Using LDA in VASP, we calculated the Fermi velocity and density of states near the Fermi level of 12 crystals of two elements, and the results are collected in the table below. Before any of these values were calculated, the structures were relaxed using r2SCAN. The figure for mean atomic mass is no product of the calculations: the formula fixes it.

| crystal | structure | mean atomic mass (u) | mean Fermi velocity (×10⁵ m/s) | DOS within 0.2 eV of the Fermi level (states/eV per atom) |
|---|---|---|---|---|
| NiSi | Pmmn | 43 | 5.89 | 0.28 |
| Ta2Cl | C2/m | 132 | 4.09 | 0.67 |
| SnC | WC type | 65 | 8.04 | 0.47 |
| TaGe2 | I4/mmm | 109 | 7.78 | 0.28 |
| WMo | Imma | 140 | 7.18 | 0.54 |
| Ta2I | C2/m | 163 | 3.54 | 0.92 |
| BeNi | CsCl type | 34 | 4.39 | 0.48 |
| WMo2 | CdI2 type | 125 | 7.43 | 0.58 |
| MoN | WC type | 55 | 6.24 | 0.55 |
| WMo | P4/nmm | 140 | 4.97 | 0.55 |
| CrN | WC type | 33 | 3.35 | 0.69 |
| ZrN | rock salt | 53 | 10.19 | 0.33 |

Where the Fermi velocity is higher, the density of states near the Fermi level is usually lower. The comparison of WMo2 with BeNi goes against the trend. With 7.43 ×10⁵ m/s to 4.39 ×10⁵ m/s, WMo2 has the higher Fermi velocity, but with 0.58 states/eV per atom to 0.48 states/eV per atom, its density of states near the Fermi level is the higher of the two.